# Calculated values of densities of states near the Fermi level for crystals that contain carbon

For 13 crystals that contain carbon I calculated the densities of states near the Fermi level with PBE, running the calculations in GPAW. The results are in the table that follows. The geometries were fixed in advance by a relaxation with r2SCAN, and these calculations used them as they were. The mean atomic mass is given by the formula and does not depend on the calculations.

```
crystal,structure,DOS within 0.2 eV of the Fermi level (states/eV per atom),mean atomic mass (u)
NbWC,P4/nmm,0.470,96
NbWSiC,Pmm2,0.461,79
Ta3SiC4,P-43m,0.554,77
TaNbC2,P4/mmm,0.337,74
TaNbC2,P-6m2,0.447,74
ZrHfCN,R3m,0.243,74
Ge4SnC,P3m1,0.159,70
HfVCN,R3m,0.462,64
Al2PbC2,P-3m1,0.237,57
Zr2TiNbSi2C2,Pmm2,0.520,50
NbVSiC,R3m,0.922,46
TaSi2C3,I-4m2,0.360,46
Ti4VCN4,Immm,0.474,31
```

The mean atomic mass and the density of states near the Fermi level do not appear to be related in any clear way here. The mean density of states near the Fermi level is 0.619 states/eV per atom for the 3 crystals that contain vanadium and 0.379 states/eV per atom for all other crystals here.